**Table of net spin moment per atom and density of states near the Fermi level for films with (100) faces that contain oxygen**

Here we compare 7 films with (100) faces that contain oxygen. For each one the table gives the net spin moment per atom and density of states near the Fermi level. The values come from PBEsol calculations in GPAW 26.7.0.

```
crystal           crystal structure                     film  net moment per atom (μB)  DOS within 0.2 eV of the Fermi level (states/eV per atom)
TaCrO4(100)                    Cmmm                    9.7 Å                      0.49                                                      0.410
MoO2(100)                    rutile                    4.6 Å                      0.34                                                      0.727
NbVO4(100)                     Imm2                    3.9 Å                      0.33                                                      0.221
NaNiO2(100)                    C2/m                    7.5 Å                      0.25                                                      0.338
HfVO4(100)                  P-42_1m                    4.7 Å                      0.17                                                      0.466
TiVO4(100)                    I-4m2                    7.5 Å                      0.12                                                      0.400
Ru3W3Se2O10(100)                  –  10 Å, Se at the surface                      0.09                                                      0.513
```

Ru3W3Se2O10(100) shows the smallest net spin moment per atom, 0.09 μB. TaCrO4(100) shows the largest, 0.49 μB. In this table the net spin moment per atom and the density of states near the Fermi level show no clear relation.